Table of crystals that contain arsenic with densities of states near the Fermi level

What follows is a table of 10 crystals that contain arsenic. The densities of states near the Fermi level in it were calculated at the PBE level with VASP. The crystal structures were relaxed beforehand with PBEsol, not with the method used for these values. Keep in mind that the mean atomic mass comes from the formula, not from the calculations.

| crystal | structure | DOS within 0.2 eV of the Fermi level (states/eV per atom) | mean atomic mass (u) |
|---|---|---|---|
| Sc2AlAs3 | P-6m2 | 0.2 | 56.9 |
| SrCo2As2 | I4/mmm | 0.7 | 71.1 |
| Ga3Sb2As | P3m1 | 0.0 | 87.9 |
| ScAs | P6_3/mmc | 0.1 | 59.9 |
| RbSrFe4As4 | C2/m | 0.8 | 69.6 |
| Y2AlAs3 | P-6m2 | 0.2 | 71.6 |
| GaTlAs2 | P4/mmm | 0.4 | 106.0 |
| NbSiAs | P4/nmm | 0.2 | 65.3 |
| BaNi2As2 | I4/mmm | 0.8 | 80.9 |
| Ni2AsP | C2/m | 0.4 | 55.8 |

For these crystals, knowing the mean atomic mass doesn't tell you much about the density of states near the Fermi level. SrCo2As2 and Y2AlAs3 have nearly the same mean atomic mass (71.1 u and 71.6 u), but their density of states near the Fermi level differs clearly: 0.7 states/eV per atom against 0.2 states/eV per atom.